Crystals of space group C2/m: computed maximum zone-centre phonon frequency without LO shift and bulk modulus

Here are the calculated maximum zone-centre phonon frequency without LO shift and bulk modulus for 14 crystals of space group C2/m, obtained with MACE-MPA-0 in MACE 0.3.16.

\begin{tabular}{lrr}
\hline
crystal & max. phonon at Γ, no LO shift (cm⁻¹) & bulk modulus (GPa) \\
\hline
CoNi2B3 & 725.6 & 257.76 \\
Al2NiB6 & 703.6 & 223.96 \\
Al2CuB6 & 621.6 & 188.94 \\
Zr2Ti3N5 & 546.5 & 238.29 \\
Zr5VN6 & 511.4 & 234.18 \\
Zr5WN6 & 466.7 & 262.26 \\
Co2NiPtSi8 & 357.5 & 163.87 \\
AlInS3 & 352.1 & 60.76 \\
Li3Mg2 & 319.0 & 24.19 \\
Nb2As3P & 307.0 & 150.02 \\
Cr3W4 & 262.9 & 305.74 \\
NbW2Mo2 & 244.7 & 312.70 \\
NiPd & 241.0 & 168.36 \\
HfNb & 159.0 & 114.81 \\
\hline
\end{tabular}

NbW2Mo2 has the highest bulk modulus in the table (312.70 GPa). The lowest bulk modulus belongs to Li3Mg2 (24.19 GPa). I see no clear link between the bulk modulus and the maximum zone-centre phonon frequency without LO shift here. The bulk modulus of CoNi2B3 is 257.76 GPa, that of Zr5WN6 262.26 GPa, almost equal. Their maximum zone-centre phonon frequencies without LO shift differ clearly, 725.6 cm⁻¹ against 466.7 cm⁻¹. Of the crystals, 3 contain tungsten. Their mean bulk modulus is 293.57 GPa, that of the others 165.92 GPa.